Calculated values for crystals of space group P-6m2 that contain iodine, band gap and lattice parameter c

The following table gives calculated band gap and lattice parameter c for 9 crystals of space group P-6m2 that contain iodine. The calculations used r2SCAN+rVV10 and were carried out in the unnamed code.

| crystal | band gap (eV) | c (Å) |
|---|---|---|
| PbBiAsI2 | 0.000 | 11.926 |
| InPbAsI2 | 0.000 | 12.507 |
| Ga2IN | 0.000 | 18.518 |
| YPbPI2 | 0.898 | 12.186 |
| YPbAsI2 | 0.975 | 12.275 |
| LuPbAsI2 | 1.134 | 12.298 |
| ScPbAsI2 | 1.191 | 12.308 |
| Al2IN | 0.000 | 18.621 |
| ScPbPI2 | 1.040 | 12.234 |

Knowing the band gap of a crystal in this set does not tell you much about its lattice parameter c.